# Calculated lattice parameter a and density of crystals of space group R-3m that contain iodine

The following 7 crystals of space group R-3m that contain iodine are listed with their lattice parameter a and density, as calculated with PBE+D3(BJ) in the unnamed program.

| crystal | a (Å) | density (g/cm³) |
|---|---|---|
| PbI2 | 4.5532 | 6.0 |
| MnPbI4 | 4.2613 | 5.8 |
| LiInI4 | 4.2449 | 5.4 |
| ZnPbI4 | 4.2225 | 6.0 |
| InAgI4 | 4.2179 | 6.0 |
| InAuI4 | 4.2141 | 6.8 |
| Y2GeI2 | 4.1866 | 5.3 |

The lattice parameter a does not follow the density in any clear way for these crystals. The density ranges from 5.3 g/cm³ for Y2GeI2 to 6.8 g/cm³ for InAuI4.